Below are 12 crystals that contain hydrogen with their minimum optical phonon frequency, mean nearest-neighbour distance and density. The values come from calculations with MACE-MPA-0, run in MACE 0.3.16.

```
crystal            min. optical phonon at Γ (cm⁻¹)  mean nearest-neighbour distance (Å)  density (g/cm³)
AgP2HO6 (R32)                              -1158.1                                1.773            5.295
NaHF2 (R-3m)                                 147.9                                1.455            2.029
HgSiH2O4 (Pmc2_1)                            -55.9                                1.431            6.458
CaGaSiH (P3m1)                               144.9                                2.084            3.416
BaGaSnH (P3m1)                                86.7                                2.229            5.577
TaVH (Cm)                                    170.6                                1.849           11.245
TiTeH2O6 (R-3)                             -1339.7                                1.575            5.122
KMgScH6 (P-6m2)                             -699.2                                2.117            2.060
ScCrH2 (Pmmm)                                139.8                                1.839            3.925
SrGaSnH (P3m1)                                99.7                                2.192            5.247
CaGaSnH (P3m1)                               125.0                                2.158            4.690
MgCuSn2H6 (Amm2)                            -487.3                                1.611            3.906
```

The minimum optical phonon frequency ranges from -1339.7 cm⁻¹ for TiTeH2O6 to 170.6 cm⁻¹ for TaVH. Sorting these crystals by mean nearest-neighbour distance gives no clear order in minimum optical phonon frequency. The minimum optical phonon frequency falls steadily in the series CaGaSnH 125.0 cm⁻¹, SrGaSnH 99.7 cm⁻¹, BaGaSnH 86.7 cm⁻¹, in which one element moves down its group. The phonon table gives imaginary frequencies with a minus sign. A structure with such a frequency is not stable in this form.